## Crystals of space group P2_1/m compared by minimum direct gaps

The table lists the minimum direct gaps of 13 crystals of space group P2_1/m, calculated with rev-vdW-DF2 in Quantum ESPRESSO. Unlike the other columns, the mean atomic mass follows directly from the formula.

```
crystal,mean atomic mass (u),minimum direct gap (eV)
Pb3TeO6,85,1.2
Mo2Te3Se,109,0.9
GeSnO2,56,1.9
TiS3,36,0.3
Cd3SO6,47,0.2
Ge3SO6,35,3.3
MoSnO5,42,2.6
ZnSnO2,54,1.5
Pb3SO6,75,2.9
PdSeO3,47,1.4
CdSnO2,66,1.1
SnPb2O3,97,1.8
Sn3SO6,48,2.4
```

The table reveals no clear link between the mean atomic mass and the minimum direct gap. The minimum direct gap peaks at 3.3 eV for Ge3SO6 and bottoms out at 0.2 eV for Cd3SO6. The series Ge3SO6 3.3 eV, Sn3SO6 2.4 eV, Pb3SO6 2.9 eV replaces one element by the next member of its group, and the minimum direct gap changes direction along the way.